For this report I calculated the minimum direct gap, refractive index and static permittivity of 16 crystals of three elements, using r2SCAN in the unnamed plane-wave code, and the results are gathered in the table below.

| crystal | minimum direct gap (eV) | long-wavelength refractive index | static relative permittivity |
|---|---|---|---|
| NaNbO3 (R3m) | 3.88 | 2.2 | 57.07 |
| SrHfO3 (R-3c) | 4.72 | 2.0 | 49.85 |
| Hf3TiO8 (P-43m) | 3.98 | 2.3 | 29.39 |
| Sc2GaN3 (Cmc2_1) | 1.41 | 2.5 | 21.25 |
| CaTiO3 (R-3) | 4.16 | 2.1 | 18.09 |
| TeSeO6 (R-3) | 1.64 | 2.3 | 16.99 |
| HfSiC2 (R3m) | 1.58 | 3.2 | 15.29 |
| ScAgO2 (P6_3/mmc) | 3.10 | 2.3 | 12.19 |
| InHO2 (Pmn2_1) | 2.54 | 2.0 | 10.31 |
| Na4HgP2 (R-3m) | 1.48 | 2.3 | 8.73 |
| CsCaF3 (cubic perovskite) | 8.07 | 1.5 | 8.11 |
| CsCdF3 (cubic perovskite) | 5.36 | 1.6 | 8.05 |
| Mg3BeTe4 (P-43m) | 3.00 | 2.3 | 7.82 |
| LiAlSe2 (I-42d) | 3.54 | 2.1 | 6.92 |
| CaTiF6 (Fm-3m) | 5.39 | 1.4 | 5.88 |
| Cs2PtCl6 (Fm-3m) | 2.29 | 1.7 | 5.01 |

The data suggest that the refractive index tends to decrease as the minimum direct gap increases, even if not every crystal follows this. Hf3TiO8 goes against this. Its minimum direct gap is larger than that of Cs2PtCl6 (3.98 eV against 2.29 eV), yet its refractive index is higher (2.3 against 1.7). Another case that does not fit is NaNbO3 against InHO2. Although NaNbO3 has the larger minimum direct gap, at 3.88 eV rather than 2.54 eV, its refractive index of 2.2 is higher than the 2.0 calculated for InHO2. Taking the 3 crystals that contain fluorine on their own gives a mean minimum direct gap of 6.27 eV, while the rest of the table averages 2.87 eV. Looking at the minimum direct gap, the two ends of the range are CsCaF3 at 8.07 eV and Sc2GaN3 at 1.41 eV.